## Crystals of space group Pm-3m and their net spin moment per atom, degree of spin polarisation near the Fermi level and density of states near the Fermi level

The following table contains calculated values: the net spin moment per atom, degree of spin polarisation near the Fermi level and density of states near the Fermi level of 7 crystals of space group Pm-3m, obtained with PBE in Quantum ESPRESSO 7.5. Structural relaxation was carried out beforehand, with PBEsol. The column with the mean atomic mass requires no calculation, since it is determined by the formula alone.

```
crystal  net moment per atom (μB)  degree of spin polarisation (%)  DOS within 0.2 eV of the Fermi level (states/eV per atom)  mean atomic mass (u)
AlFe3Ge                       1.2                            65.29                                                       1.09                  53.4
Fe3PdN                        1.6                            63.07                                                       0.81                  57.6
AlFe3C                        0.6                            57.50                                                       0.94                  41.3
Cr4CN3                        1.0                            55.58                                                       0.88                  32.8
Mn3GaN                        0.6                            30.26                                                       0.67                  49.7
GaCo3N                        0.5                            24.34                                                       0.63                  52.1
Mn3PdN                        1.8                            14.41                                                       0.74                  57.0
```

A tendency can be seen in the table: a higher density of states near the Fermi level mostly comes with a higher degree of spin polarisation near the Fermi level. An exception is AlFe3C. Its density of states near the Fermi level of 0.94 states/eV per atom exceeds the 0.81 states/eV per atom of Fe3PdN, but its degree of spin polarisation near the Fermi level, 57.50 %, is lower than that of Fe3PdN, 63.07 %. Averaged over the 3 crystals that contain iron, the degree of spin polarisation near the Fermi level is 61.95 %. For the remaining crystals the mean is 31.15 %.